### Computed density of states near the Fermi level and mean nearest-neighbour distance for a set of crystals that contain tantalum

In this example, 9 crystals that contain tantalum are compared. Their density of states near the Fermi level and mean nearest-neighbour distance were calculated with PBE, using VASP.

\begin{tabular}{lrr}
\hline
crystal & DOS within 0.2 eV of the Fermi level (states/eV per atom) & mean nearest-neighbour distance (Å) \\
\hline
TiTa2Si4Ge2 (C222) & 0.252 & 2.5991 \\
Ta2CN (P4/nmm) & 0.359 & 2.2008 \\
Zr2TaN3 (P-3m1) & 0.375 & 2.2501 \\
Ta2MoC3 (I4/mmm) & 0.378 & 2.1936 \\
HfTaSi2 (Pmmn) & 0.412 & 2.6340 \\
Ta2Nb2VC5 (Imm2) & 0.414 & 2.1903 \\
TaMo4CN4 (P-6m2) & 0.421 & 2.1919 \\
Ta3Co2Mo (Fmm2) & 0.901 & 2.5510 \\
Ta3Ag (Cu3Au type) & 1.207 & 2.9411 \\
\hline
\end{tabular}

The mean nearest-neighbour distance ranges from 2.1903 Å for Ta2Nb2VC5 to 2.9411 Å for Ta3Ag. If the density of states near the Fermi level and the mean nearest-neighbour distance of the crystals are compared, no clear pattern is found.